# Computed change in volume per atom, distance to the site's neighbours and maximum gap near the Fermi level across fluorine-doped crystals

All values below come from LDA calculations in the unnamed plane-wave code and give the change in volume per atom, distance to the site's neighbours and maximum gap near the Fermi level of 9 fluorine-doped crystals.

```json
[
  {"crystal": "SiO2", "crystal structure": "P4_2/mnm", "defect": "F-doped, cell of 24 atoms", "change in volume (%)": 4.359, "mean distance to neighbours (Å)": 1.9543, "max. gap near the Fermi level (eV)": 4.6},
  {"crystal": "Y2O3", "crystal structure": "R-3c", "defect": "F-doped, cell of 30 atoms", "change in volume (%)": 0.392, "mean distance to neighbours (Å)": 2.3772, "max. gap near the Fermi level (eV)": 4.2},
  {"crystal": "ZrO2", "crystal structure": "P4_2/nmc", "defect": "F-doped, cell of 24 atoms", "change in volume (%)": 0.289, "mean distance to neighbours (Å)": 2.4046, "max. gap near the Fermi level (eV)": 3.9},
  {"crystal": "ZrGeO4", "crystal structure": "F222", "defect": "F-doped, +1.5% biaxial strain in the (110) plane, cell of 30 atoms", "change in volume (%)": 3.236, "mean distance to neighbours (Å)": 2.2699, "max. gap near the Fermi level (eV)": 2.8},
  {"crystal": "ZrTi2Pb3O9", "crystal structure": "Cm", "defect": "F-doped, cell of 30 atoms", "change in volume (%)": 0.558, "mean distance to neighbours (Å)": 2.1956, "max. gap near the Fermi level (eV)": 2.3},
  {"crystal": "Hf3Ti3N4O6", "crystal structure": "Amm2", "defect": "F-doped, cell of 48 atoms", "change in volume (%)": 0.391, "mean distance to neighbours (Å)": 2.1401, "max. gap near the Fermi level (eV)": 2.0},
  {"crystal": "In2O3", "crystal structure": "Pbcn", "defect": "F-doped, cell of 40 atoms", "change in volume (%)": 1.398, "mean distance to neighbours (Å)": 2.3159, "max. gap near the Fermi level (eV)": 0.9},
  {"crystal": "ZnO", "crystal structure": "wurtzite", "defect": "F-doped, cell of 36 atoms", "change in volume (%)": 1.609, "mean distance to neighbours (Å)": 2.1320, "max. gap near the Fermi level (eV)": 0.7},
  {"crystal": "Zr2SN2", "crystal structure": "P6_3/mmc", "defect": "F-doped, cell of 40 atoms", "change in volume (%)": -0.423, "mean distance to neighbours (Å)": 2.9088, "max. gap near the Fermi level (eV)": 0.7}
]
```

- The distance to the site's neighbours is largest for F-doped Zr2SN2, at 2.9088 Å, and smallest for F-doped SiO2, at 1.9543 Å.
- Crystals with a larger distance to the site's neighbours tend to have a smaller change in volume per atom.
- Not every pair follows the rule. The distance to the site's neighbours of F-doped In2O3 is larger than that of F-doped Hf3Ti3N4O6, 2.3159 Å against 2.1401 Å, yet its change in volume per atom, 1.398 %, is larger than that of F-doped Hf3Ti3N4O6, 0.391 %.
- Crystals that contain zirconium (4 in the table) average 2.4447 Å in distance to the site's neighbours, against 2.1839 Å for the others.